## Change in volume per atom and distance to the site's neighbours of point defects in crystals that contain nitrogen

For 17 point defects in crystals that contain nitrogen, the change in volume per atom and distance to the site's neighbours were calculated with MACE-MPA-0 using MACE 0.3.16. The results are given in the table.

| crystal | crystal structure | defect | change in volume (%) | mean distance to neighbours (Å) |
|---|---|---|---|---|
| WMoN2 | P3m1 | In-doped, cell of 36 atoms | 1.527 | 2.3283 |
| Al2Ga2AsN3 | Pm | 16.7% C | 0.197 | 2.0373 |
| AlGa5N6 | P3m1 | C-doped, cell of 48 atoms | 0.487 | 1.9458 |
| Al3Ga5N8 | P3m1 | 16.7% Mn | 0.907 | 1.9928 |
| Al5GaN6 | Cm | 5.56% C | 0.387 | 1.9114 |
| GaInAsN | P3m1 | O-doped, +2.4% biaxial strain in the (0001) plane, cell of 36 atoms | 0.121 | 2.3728 |
| Y2Sc3N5 | R-3m | 20% O | −0.744 | 2.3584 |
| Sr2ZnN2 | I4/mmm | Al-doped, cell of 25 atoms | −0.115 | 1.7666 |
| AlGa2N3 | Cm | 16.7% C | 1.747 | 1.9791 |
| ZrTiN2 | R-3m | Sn-doped, cell of 28 atoms | 2.303 | 2.2060 |
| Sn3N4 | Fd-3m | Sb-doped, cell of 28 atoms | 1.262 | 2.0628 |
| TiMo3N4 | P-6m2 | Mn-doped, cell of 32 atoms | −0.663 | 2.1568 |
| TiTaCN | R3m | S-doped, cell of 28 atoms | 3.455 | 2.3927 |
| Hf4C3N | P4/mmm | B-doped, +1.6% biaxial strain in the (001) plane, cell of 32 atoms | 0.847 | 2.3524 |
| TiWN2 | P-6m2 | Mn-doped, cell of 36 atoms | −0.971 | 2.0982 |
| MoN | P6_3/mmc | Ga-doped, cell of 32 atoms | 0.594 | 2.2196 |
| ZrHf2TiN4 | Pmmm | 12.5% C | 0.551 | 2.1961 |

Sorting the crystals by change in volume per atom does not produce any clear ordering in distance to the site's neighbours. Averaged over the 5 crystals that contain aluminium, the distance to the site's neighbours is 1.9733 Å, while the other crystals give a mean of 2.2092 Å. The distance to the site's neighbours ranges from 1.7666 Å for Al-doped Sr2ZnN2 to 2.3927 Å for S-doped TiTaCN.